## Mean nearest-neighbour distance, density and band gap for a set of crystals of space group P4/mmm that contain oxygen

This table records the mean nearest-neighbour distance, density and band gap calculated for 10 crystals of space group P4/mmm that contain oxygen. GPAW was used with PBEsol throughout.

```
crystal	mean nearest-neighbour distance (Å)	density (g/cm³)	band gap (eV)
VO2F	1.835	3.38	0.000
SrFeO2	2.095	5.64	0.000
MgScNO	2.177	3.94	0.783
CaHf2SnO6	2.210	7.39	2.750
TaHO2	1.913	6.28	1.287
La2TiFeO6	2.063	6.91	0.000
Sr2TiBiO6	2.149	6.27	0.000
BaZr2SnO6	2.240	6.20	3.083
Mg2TiSnO6	2.064	4.36	1.060
SrZr2SnO6	2.229	5.75	2.865
```

Splitting the table into the 4 crystals that contain tin and the rest gave mean band gaps of 2.440 eV and 0.345 eV. Crystals with a larger mean nearest-neighbour distance mostly had a larger band gap as well. One counterexample was Sr2TiBiO6, whose mean nearest-neighbour distance of 2.149 Å was larger than that of TaHO2, at 1.913 Å. Its band gap, 0.000 eV, was nevertheless smaller than the 1.287 eV found for TaHO2.

Calculations with PBEsol usually give band gaps smaller than those measured.